### Calculated effective electron mass, band gap and effective hole mass of crystals of two elements

Here are 8 crystals of two elements with their effective electron mass, band gap and effective hole mass. Every value was computed with r2SCAN+D3(BJ), and the runs were done in VASP. All calculations start from structures relaxed earlier with PBE+D3(BJ).

```
crystal	structure	electron mass (mₑ)	band gap (eV)	hole mass (mₑ)
Bi2Te3	R-3m	0.109	0.473	0.070
Bi2Se3	R-3m	0.131	0.403	0.145
InTe	R3m	0.238	0.525	0.156
TeSe5	C2	0.102	0.498	0.201
Sb2S3	Pnma	0.461	1.345	0.576
SnS2	CdI2 type	0.395	1.529	0.731
HgS	P3_221	0.555	1.484	1.004
Bi2S3	Pnma	0.398	1.464	1.415
```

Sorting the table by band gap shows that the effective hole mass mostly increases along with it, in the sense that a larger band gap tends to go with a larger effective hole mass. Not every crystal fits, though. SnS2 has a band gap of 1.529 eV against 1.464 eV for Bi2S3, but its effective hole mass, at 0.731 mₑ, is smaller than the 1.415 mₑ of Bi2S3.